For 6 nitrogen-doped crystals I calculated the change in volume per atom, density of states near the Fermi level, distance to the site's neighbours and substitution energy with PBE, using VASP. The results are in the table below.

```
crystal,crystal structure,defect,change in volume (%),DOS within 0.4 eV of the Fermi level (states/eV per atom),mean distance to neighbours (Å),substitution energy (eV)
Ti3AlC2,P6_3/mmc,"N-doped, cell of 48 atoms",-0.42,0.3,2.13,-1.982
WSiC2,R3m,"N-doped, cell of 28 atoms",-0.69,0.4,2.00,-1.478
SiC,Cm,"N-doped, cell of 30 atoms",2.47,0.1,2.15,-1.096
CuBiTeO,P4/nmm,"N-doped, cell of 32 atoms",1.34,0.2,2.30,2.651
WSi2C3,P3m1,"N-doped, cell of 48 atoms",-0.48,0.3,1.93,-1.156
Si3GeSnC3,P3m1,"N-doped, cell of 32 atoms",0.25,0.2,2.10,0.176
```

I see a general tendency for a higher substitution energy to go with a lower density of states near the Fermi level. One exception is N-doped CuBiTeO: its substitution energy is higher than that of N-doped SiC (2.651 eV against -1.096 eV), yet its density of states near the Fermi level is higher (0.2 states/eV per atom against 0.1 states/eV per atom). Of all entries, N-doped CuBiTeO has the highest substitution energy, at 2.651 eV, and N-doped Ti3AlC2 has the lowest, at -1.982 eV. Defect energies are for neutral defects, with atoms exchanged with the pure elements.